# Ionisation energy, electron affinity and minimum direct gap in films with (110) faces

The values in the following table are the ionisation energy, electron affinity and minimum direct gap of 12 films with (110) faces. I obtained them from PBE+D3 calculations carried out in CP2K 2026.2. The structures used here had been relaxed beforehand with PBE, not with the method of the calculations themselves.

| crystal | crystal structure | film | ionisation energy (eV) | electron affinity (eV) | minimum direct gap (eV) |
|---|---|---|---|---|---|
| GeSnO4(110) | I4_1md | 7.0 Å | 8.090 | 6.5 | 1.554 |
| AlAs(110) | zinc blende | 10.1 Å | 5.392 | 4.6 | 1.302 |
| Si2GeC(110) | Pmc2_1 | 9.0 Å | 4.892 | 4.2 | 0.924 |
| AgPS3(110) | C2/m | 5.7 Å | 5.742 | 4.2 | 1.615 |
| InCuSe2(110) | I-42d | 4.2 Å | 5.239 | 4.0 | 1.191 |
| Cs2GaAgF6(110) | Fm-3m | 6.4 Å | 6.359 | 3.6 | 2.799 |
| AlN(110) | zinc blende | 9.3 Å | 5.724 | 3.0 | 2.995 |
| MgTe(110) | zinc blende | 20.7 Å | 5.061 | 3.0 | 2.087 |
| LiCuO(110) | I4/mmm | 12.0 Å | 3.933 | 2.4 | 1.621 |
| BaSe(110) | rock salt | 4.7 Å | 4.266 | 1.8 | 2.469 |
| NaLaO2(110) | I4_1/amd | 8.5 Å | 3.266 | 1.7 | 1.644 |
| Cs2LiCl3(110) | Cmcm | 12.6 Å | 5.509 | 1.2 | 4.320 |

The electron affinity ranges from 1.2 eV for Cs2LiCl3(110) to 6.5 eV for GeSnO4(110). A larger electron affinity mostly goes with a smaller minimum direct gap in this table. Compare AlN(110) and NaLaO2(110). Although the electron affinity of AlN(110) (3.0 eV) is larger than that of NaLaO2(110) (1.7 eV), the minimum direct gap of AlN(110) (2.995 eV) is larger than that of NaLaO2(110) (1.644 eV). Another case that does not fit is Cs2GaAgF6(110) compared with LiCuO(110). With 3.6 eV against 2.4 eV, Cs2GaAgF6(110) has the larger electron affinity, and still its minimum direct gap of 2.799 eV is larger than the 1.621 eV I obtain for LiCuO(110).